In a series of UPET calculations with PET-OMAD-S, the surface energy and mean nearest-neighbour distance were determined for 10 films with (100) faces that contain boron, and the table summarizes the outcome.

```
crystal        crystal structure    film  surface energy (J/m²)  mean nearest-neighbour distance (Å)
RuB2(100)                   Pmmn   4.3 Å                  2.895                                 1.85
OsB2(100)                   Pmmn   7.2 Å                  2.719                                 1.89
CoNiB2(100)                 C2/m   3.6 Å                  2.450                                 1.94
AlBP2(100)                  C2/m  11.8 Å                  0.757                                 2.00
V3B2(100)                 P4/mbm   8.6 Å                  3.954                                 2.02
InB2P3(100)                 Imm2   5.1 Å                  1.058                                 2.03
LaCo2B2(100)              I4/mmm   7.1 Å                  2.094                                 2.13
Al2BP3(100)                I-4m2   7.2 Å                  1.009                                 2.15
VZn2BAs4(100)                I-4  13.4 Å                  0.959                                 2.22
In2BAs3(100)                Imm2   7.8 Å                  0.411                                 2.25
```

Of all the crystals listed, In2BAs3(100) shows the largest mean nearest-neighbour distance (2.25 Å) and RuB2(100) the smallest (1.85 Å). As a rule, though not without exceptions, the crystals with a higher surface energy are those with a smaller mean nearest-neighbour distance. Not all crystals follow the trend, as LaCo2B2(100) and AlBP2(100) show. The surface energy is higher for LaCo2B2(100) (2.094 J/m² versus 0.757 J/m²), but the mean nearest-neighbour distance of LaCo2B2(100), 2.13 Å, is larger than that of AlBP2(100), 2.00 Å. A second departure from this tendency appears for V3B2(100) and OsB2(100): although V3B2(100) has the higher surface energy (3.954 J/m² against 2.719 J/m²), its mean nearest-neighbour distance of 2.02 Å is larger than the 1.89 Å found for OsB2(100).